The table lists basal-plane product of resistivity and mean free path, elastic constant C11 and bulk modulus for 11 crystals of space group I4/mmm that contain molybdenum. All values were calculated with PBEsol in the unnamed code.

```
crystal,basal-plane product of resistivity and mean free path (×10⁻¹⁶ Ω m²),C11 (GPa),bulk modulus (GPa)
Nb2Mo3,7.48,430,240
Al3Mo2,11.39,180,151
Pd3Mo,7.73,333,244
MoSi2,58.86,417,220
NbMo2,7.63,441,247
Nb2MoCN2,4.94,553,318
TiMo2,6.00,413,210
Ti2MoCN2,5.53,585,316
Ti2MoN3,4.83,521,322
TaMo2,8.28,457,259
Ta2Mo3,7.03,452,254
```

A higher bulk modulus mostly goes with a smaller basal-plane product of resistivity and mean free path. This is a tendency, not a strict rule. The tendency fails for TaMo2 and TiMo2. The bulk modulus is 259 GPa for TaMo2 and 210 GPa for TiMo2. The basal-plane product of resistivity and mean free path is 8.28 ×10⁻¹⁶ Ω m² for TaMo2 and 6.00 ×10⁻¹⁶ Ω m² for TiMo2, so that of TaMo2 is larger. The basal-plane product of resistivity and mean free path ranges from 4.83 ×10⁻¹⁶ Ω m² for Ti2MoN3 to 58.86 ×10⁻¹⁶ Ω m² for MoSi2.